# Crystals of space group R3m that contain sulfur and their calculated maximum zone-centre phonon frequency without LO shift, lattice parameter a and reflectance at 589 nm

For 8 crystals of space group R3m that contain sulfur we calculated the maximum zone-centre phonon frequency without LO shift, lattice parameter a and reflectance at 589 nm with PBEsol, using VASP 6.6.1, and the results are collected in the table below.

| crystal | max. phonon at Γ, no LO shift (cm⁻¹) | a (Å) | reflectance at 589 nm (%) |
|---|---|---|---|
| CuSiBiS | 508.44 | 3.99 | 42.0 |
| Zn3Hg2TeS4 | 326.37 | 3.99 | 26.4 |
| Zn3Cd2TeS4 | 328.81 | 3.98 | 24.6 |
| Mg2Zn3TeS4 | 384.15 | 3.95 | 21.9 |
| CuSiSbS | 528.37 | 3.93 | 40.4 |
| CuSiAsS | 548.66 | 3.76 | 36.0 |
| Zn3Be2TeS4 | 621.02 | 3.76 | 22.2 |
| CuSiPS | 545.11 | 3.66 | 35.1 |

Of all the crystals listed, CuSiBiS has the highest reflectance at 589 nm (42.0 %) and Mg2Zn3TeS4 the lowest (21.9 %). Within this table, the reflectance at 589 nm and the maximum zone-centre phonon frequency without LO shift show no clear relation to each other. Mg2Zn3TeS4 and Zn3Be2TeS4 differ little in reflectance at 589 nm, at 21.9 % and 22.2 %, but clearly in maximum zone-centre phonon frequency without LO shift, at 384.15 cm⁻¹ and 621.02 cm⁻¹. Going down the group in the series CuSiPS 35.1 %, CuSiAsS 36.0 %, CuSiSbS 40.4 %, CuSiBiS 42.0 %, the reflectance at 589 nm rises at every step.